Minimum direct gap and electron affinity of films with (11-20) faces that contain selenium

Each row gives one of 10 films with (11-20) faces that contain selenium, with the minimum direct gap and electron affinity calculated with HSE06@PBE in GPAW 26.7.0. All structures come from an earlier relaxation with r2SCAN.

| crystal | crystal structure | film | minimum direct gap (eV) | electron affinity (eV) |
|---|---|---|---|---|
| ZnHgSeS(11-20) | P3m1 | 8.1 Å | 2.281 | 4.215 |
| Cd2SeS(11-20) | P3m1 | 8.4 Å | 2.522 | 4.058 |
| SnPb2Te2Se(11-20) | P-3m1 | 8.9 Å | 1.298 | 3.645 |
| MgHgTeSe(11-20) | R3m | 6.7 Å | 2.150 | 3.632 |
| CdSe(11-20) | wurtzite | 4.3 Å | 2.950 | 3.550 |
| MgCd2Te2Se(11-20) | P3m1 | 8.9 Å | 2.433 | 3.541 |
| Zn3SeS2(11-20) | P3m1 | 5.8 Å | 3.377 | 3.289 |
| ZnCdTeSe(11-20) | R3m | 4.3 Å | 2.874 | 3.240 |
| Zn2BeSeS2(11-20) | P3m1 | 7.5 Å | 3.673 | 2.944 |
| Ca3SeS2(11-20) | P-6m2 | 4.0 Å | 3.741 | 2.162 |

The largest minimum direct gap is found for Ca3SeS2(11-20) and the smallest for SnPb2Te2Se(11-20), with 3.741 eV and 1.298 eV. Where the electron affinity is larger, the minimum direct gap is usually smaller. ZnHgSeS(11-20) has a larger electron affinity than SnPb2Te2Se(11-20) (4.215 eV against 3.645 eV). Its minimum direct gap, at 2.281 eV, is nevertheless larger than the 1.298 eV of SnPb2Te2Se(11-20). Crystals that contain tellurium, 4 in number, average 2.189 eV in minimum direct gap. The remaining ones average 3.091 eV.